The table lists the transverse speed of sound and shear modulus of 9 crystals that contain oxygen, all calculated with PBE+U in the unnamed code.

| crystal | transverse speed of sound (km/s) | shear modulus (GPa) |
|---|---|---|
| HfGeO4 (Cmmm) | 3.760 | 108.83 |
| ZrGeO4 (Cmmm) | 4.317 | 102.58 |
| BaSrZrTiO6 (F-43m) | 4.130 | 95.14 |
| Zn2AlGa2InO8 (C2/m) | 3.644 | 76.31 |
| La2SnPbO6 (R-3) | 2.393 | 40.13 |
| SiGeO4 (F-43m) | 4.098 | 39.78 |
| SrCeO3 (P3m1) | 2.165 | 27.29 |
| TiSiO4 (F-43m) | 3.747 | 25.88 |
| HfGeO4 (F-43m) | 2.321 | 18.19 |

A higher transverse speed of sound usually comes with a higher shear modulus here, with some exceptions. BaSrZrTiO6 breaks this: its transverse speed of sound is higher than that of HfGeO4 (Cmmm), 4.130 km/s against 3.760 km/s, yet its shear modulus is lower, 95.14 GPa against 108.83 GPa. The transverse speed of sound spans from SrCeO3, at 2.165 km/s, to ZrGeO4, at 4.317 km/s. Compare BaSrZrTiO6 and SiGeO4: the transverse speed of sound is almost equal (4.130 km/s against 4.098 km/s), the shear modulus is not (95.14 GPa against 39.78 GPa).